# Worked example: change in volume per atom and distance to the site's neighbours of point defects in crystals that contain magnesium

A table of 14 point defects in crystals that contain magnesium is given below, with the change in volume per atom and distance to the site's neighbours of each. These quantities were computed with r2SCAN, and VASP was used for the calculations.

| crystal | crystal structure | defect | change in volume (%) | mean distance to neighbours (Å) |
|---|---|---|---|---|
| MgCd3O4 | Amm2 | La-doped, cell of 32 atoms | 3.7 | 2.30 |
| Mg3ZnO4 | Cm | 6.25% F | 2.1 | 2.19 |
| MgS | rock salt | As-doped, cell of 54 atoms | 0.8 | 2.66 |
| MgScSe2I | I-4m2 | Mn-doped, cell of 25 atoms | -1.3 | 2.49 |
| Mg2Si | antifluorite | Ga-doped, cell of 24 atoms | -0.9 | 2.69 |
| Mg3CdF8 | C2/m | 6.25% O | 0.6 | 2.08 |
| MgPd3 | I4/mmm | 4.17% Cd | 1.0 | 2.82 |
| MgCd2S3 | Pmn2_1 | 16.7% Sb | 4.4 | 2.82 |
| LiMg7 | P-6m2 | 16.7% Zr | 0.5 | 3.15 |
| MgZn3O4 | Pmm2 | 25% N | 1.5 | 2.01 |
| Mg2OsH6 | Fm-3m | Sc-doped, cell of 72 atoms | 0.4 | 2.32 |
| MgSe | zinc blende | 6.25% I | 2.8 | 3.00 |
| Mg5ZnO6 | C2/m | 20% Cu | 0.6 | 2.13 |
| Mg2C | antifluorite | Ga-doped, cell of 24 atoms | -1.0 | 2.29 |

From these values, no clear connection between change in volume per atom and distance to the site's neighbours can be drawn. If only the 3 crystals that contain cadmium are considered, a mean change in volume per atom of 2.9 % is obtained, compared with 0.6 % for the remaining crystals. For MgCd2S3 with 16.7% Sb, the change in volume per atom is largest in the table, at 4.4 %. For Mn-doped MgScSe2I, it is smallest, at -1.3 %.